## Crystals that contain manganese, with maximum atomic spin moments

We calculated the maximum atomic spin moments of 12 crystals that contain manganese with PBEsol, using FLEUR. The table collects the results. Before these calculations, the structures had been relaxed with LDA. Mean atomic mass comes straight from the formula, not from the calculations.

```
crystal     structure  mean atomic mass (u)  max. spin moment of an atom (μB)
MnS         rock salt                 43.50                             3.351
NaMn6ZnN2      P4/mmm                 44.60                             2.544
MnZnS2         P4/mmm                 46.11                             3.799
MnNiP           P-62m                 48.20                             2.168
MnNiP            Pnma                 48.20                             1.903
Mn2FeAuO4        Pmmm                 53.34                             4.102
MnNi2Cu          Cmmm                 58.97                             2.374
MnZn2Ni        P4/mmm                 61.10                             2.612
MnGa2Co       Heusler                 63.33                             1.464
Mn2CoIrSi2     Pmc2_1                 69.53                             2.917
MnIrSi           Pnma                 91.75                             3.088
Mn3FePt12      P4/mmm                160.10                             3.610
```

The maximum atomic spin moment ranges from 1.464 μB for MnGa2Co up to 4.102 μB for Mn2FeAuO4. Between the maximum atomic spin moment and the mean atomic mass there is no clear pattern here. Of the crystals here, 4 contain nickel. The maximum atomic spin moment averages 2.264 μB among them and 3.109 μB among the rest.